**Fermi velocity, volume per atom and formation energy of crystals that contain tantalum**

The table gives the Fermi velocity, volume per atom and formation energy calculated for 7 crystals that contain tantalum. The calculations were performed with the unnamed code at the PBE level. The values of the mean atomic mass follow from the formula of each crystal and are not computed quantities.

```
crystal	structure	mean Fermi velocity (×10⁵ m/s)	mean atomic mass (u)	volume per atom (Å³)	formation energy (eV/atom)
TaNbP2	P3m1	2.2	84	19.572	-0.1618
TaNbN2	P3m1	3.3	75	13.182	-0.7529
TaNbRu2	P4/mmm	4.0	119	16.079	-0.2792
TiTaSiC	R3m	4.1	67	13.614	-0.5953
TaNbN2	P-6m2	4.3	75	10.734	-1.0791
TaZn2Ru	Heusler	4.9	103	14.643	0.0856
TaIr3	Cu3Au type	6.0	189	15.093	-0.6806
```

A higher formation energy is generally accompanied by a larger volume per atom, although the trend is not strict. Contrary to this tendency, TaZn2Ru has a higher formation energy than TaNbRu2 (0.0856 eV/atom against −0.2792 eV/atom), while its volume per atom is smaller (14.643 Å³ against 16.079 Å³). The volume per atom ranges from 10.734 Å³ for TaNbN2 (P-6m2) to 19.572 Å³ for TaNbP2.